Table of net spin moment per atom and work function for films with (110) faces

The table lists net spin moment per atom and work function for 8 films with (110) faces, calculated with r2SCAN in the unnamed plane-wave code.

| crystal | crystal structure | film | net moment per atom (μB) | work function (eV) |
|---|---|---|---|---|
| VO2(110) | – | 13 Å, O at the surface | 0.33 | 5.74 |
| V4SeO7(110) | – | 13 Å, Se at the surface | 0.38 | 5.56 |
| FeNi(110) | P4/mmm | 8.7 Å | 1.83 | 4.61 |
| Al4GaCo5(110) | P4/mmm | 4.0 Å | 0.69 | 4.56 |
| Ni2Cu5(110) | – | 9 Å, Ni at the surface | 0.17 | 4.44 |
| TiAlAg2(110) | P4/mmm | 4.2 Å | 0.41 | 4.28 |
| TiVGe4(110) | F222 | 8.5 Å | 0.20 | 4.04 |
| MnZn2CdO4(110) | – | 9 Å, Mn at the surface | 0.62 | 3.97 |

Across these crystals, the work function says little about the net spin moment per atom. Similar work function, different net spin moment per atom: FeNi(110) has 4.61 eV and 1.83 μB, Al4GaCo5(110) has 4.56 eV and 0.69 μB. Values of net spin moment per atom run from 0.17 μB (Ni2Cu5(110)) up to 1.83 μB (FeNi(110)).